# Crystals of space group R3m that contain carbon: lattice parameter a and longitudinal speed of sound

In this exercise we work with 10 crystals of space group R3m that contain carbon, whose lattice parameter a and longitudinal speed of sound were computed at the PBEsol level in VASP.

<table>
<tr><th>crystal</th><th>a (Å)</th><th>longitudinal speed of sound (km/s)</th></tr>
<tr><td>CuTeCN</td><td>4.271</td><td>3.94</td></tr>
<tr><td>CuSeCN</td><td>3.989</td><td>4.31</td></tr>
<tr><td>MgSnSeC</td><td>3.847</td><td>3.98</td></tr>
<tr><td>VInC2</td><td>3.404</td><td>6.03</td></tr>
<tr><td>VAlC2</td><td>3.251</td><td>8.45</td></tr>
<tr><td>Al2CO</td><td>3.232</td><td>8.78</td></tr>
<tr><td>ZrNbC</td><td>3.211</td><td>5.65</td></tr>
<tr><td>ZrTiC</td><td>3.187</td><td>6.51</td></tr>
<tr><td>Ti2Si3C5</td><td>3.154</td><td>9.22</td></tr>
<tr><td>TiNb3CN3</td><td>3.083</td><td>8.41</td></tr>
</table>

Next, set longitudinal speed of sound against lattice parameter a. On the whole, the crystals with a higher longitudinal speed of sound are those with a smaller lattice parameter a. Against the tendency, VAlC2 combines a higher longitudinal speed of sound than ZrNbC (8.45 km/s against 5.65 km/s) with a lattice parameter a that is larger (3.251 Å against 3.211 Å). The 3 crystals that contain titanium have a mean longitudinal speed of sound of 8.05 km/s. The others average 5.88 km/s. At the top of the range stands Ti2Si3C5, with a longitudinal speed of sound of 9.22 km/s. At the bottom stands CuTeCN, with 3.94 km/s.